For 8 crystals of two elements, the shear modulus, transverse speed of sound and elastic constant C11 given here were calculated with PBEsol, using Quantum ESPRESSO.

| crystal | structure | shear modulus (GPa) | transverse speed of sound (km/s) | C11 (GPa) |
|---|---|---|---|---|
| GeC | R-3m | 133.1 | 4.818 | 381.9 |
| WO3 | ReO3 type | 131.4 | 4.341 | 656.6 |
| InPd3 | Cu3Au type | 48.8 | 2.057 | 206.7 |
| CaSi2 | CdI2 type | 33.7 | 3.630 | 141.5 |
| GaSb | wurtzite | 30.3 | 2.327 | 96.1 |
| Ca2Si | antifluorite | 25.4 | 3.552 | 85.5 |
| InAu3 | Cu3Au type | 18.6 | 1.065 | 160.1 |
| PdSe | P4_2/mmc | 10.9 | 1.231 | 112.9 |

Of all entries, the transverse speed of sound is highest for GeC and lowest for InAu3, the values being 4.818 km/s and 1.065 km/s respectively. The shear modulus and the transverse speed of sound tend to increase together: where the shear modulus is higher, the transverse speed of sound is mostly higher too. An exception is InPd3 compared with Ca2Si: its shear modulus is higher, 48.8 GPa against 25.4 GPa, yet its transverse speed of sound, 2.057 km/s, is lower than the 3.552 km/s of Ca2Si.